## Table of electron affinity and surface energy for films with (001) faces

This table covers 10 films with (001) faces. For each it gives electron affinity and surface energy, as calculated with r2SCAN using GPAW 26.7.0.

```
crystal       crystal structure    film  electron affinity (eV)  surface energy (J/m²)
NaH(001)              rock salt  21.5 Å                   0.611                    0.2
AlGaS3(001)                C2/m  20.3 Å                   5.043                    0.7
Na3SbS4(001)              I-43m   7.1 Å                   3.998                    0.3
SnO2(001)                 Fd-3m   6.7 Å                   4.851                    1.0
MgC2(001)                I4/mmm  16.9 Å                   4.619                    1.1
SnS2(001)                 Fd-3m   5.3 Å                   4.560                    0.4
TaNO(001)                P2_1/c   5.2 Å                   4.528                    1.6
AlAs(001)                  Pa-3  13.9 Å                   4.097                    0.6
Ta2CoO6(001)           P4_2/mnm   4.5 Å                   6.872                    3.0
PbTe(001)             rock salt  16.1 Å                   3.607                    0.2
```

At 6.872 eV, the electron affinity of Ta2CoO6(001) is the largest here. The electron affinity of NaH(001), 0.611 eV, is the smallest. Crystals with a higher surface energy mostly have a larger electron affinity too. Compare TaNO(001) and AlGaS3(001). The surface energy is higher for TaNO(001) (1.6 J/m²) than for AlGaS3(001) (0.7 J/m²). The electron affinity is smaller for TaNO(001) (4.528 eV) than for AlGaS3(001) (5.043 eV). Averaged over the 3 crystals that contain oxygen, the electron affinity is 5.417 eV. For the others it is 3.791 eV.